The distance to the site's neighbours, substitution energy and gap between filled and empty levels of 10 phosphorus-doped crystals that contain oxygen are given below. These values come from calculations with r2SCAN+D3(BJ) in the unnamed code.

<table>
<tr><th>crystal</th><th>crystal structure</th><th>defect</th><th>mean distance to neighbours (Å)</th><th>substitution energy (eV)</th><th>gap between filled and empty levels (eV)</th></tr>
<tr><td>Bi2S2O</td><td>Cmme</td><td>P-doped, cell of 30 atoms</td><td>2.80</td><td>2.02</td><td>0.0</td></tr>
<tr><td>MgTa2O6</td><td>Pmn2_1</td><td>P-doped, cell of 36 atoms</td><td>2.45</td><td>7.24</td><td>1.0</td></tr>
<tr><td>InGaZnO4</td><td>R3m</td><td>P-doped, cell of 28 atoms</td><td>2.39</td><td>6.97</td><td>0.0</td></tr>
<tr><td>HgO</td><td>Pnma</td><td>P-doped, cell of 32 atoms</td><td>2.33</td><td>2.08</td><td>0.6</td></tr>
<tr><td>Li2O</td><td>antifluorite</td><td>P-doped, cell of 48 atoms</td><td>2.25</td><td>7.93</td><td>0.0</td></tr>
<tr><td>MgAl2O4</td><td>Cmcm</td><td>P-doped, cell of 70 atoms</td><td>2.24</td><td>10.10</td><td>1.7</td></tr>
<tr><td>Ti4Bi2O11</td><td>C2/m</td><td>P-doped, cell of 34 atoms</td><td>2.20</td><td>7.23</td><td>0.5</td></tr>
<tr><td>Al2O3</td><td>R-3c</td><td>P-doped, cell of 40 atoms</td><td>2.18</td><td>10.93</td><td>1.5</td></tr>
<tr><td>SrBi2O6</td><td>P-31m</td><td>P-doped, cell of 27 atoms</td><td>2.15</td><td>2.07</td><td>0.0</td></tr>
<tr><td>GeO2</td><td>P4_2/mnm</td><td>P-doped, cell of 48 atoms</td><td>1.75</td><td>1.95</td><td>0.0</td></tr>
</table>

A tendency appears when we sort by the substitution energy. As the substitution energy becomes higher, the gap between filled and empty levels mostly becomes larger. P-doped Li2O and P-doped HgO run against this tendency. Although P-doped Li2O has the higher substitution energy (7.93 eV, compared with 2.08 eV for P-doped HgO), its gap between filled and empty levels of 0.0 eV is smaller than the 0.6 eV of P-doped HgO.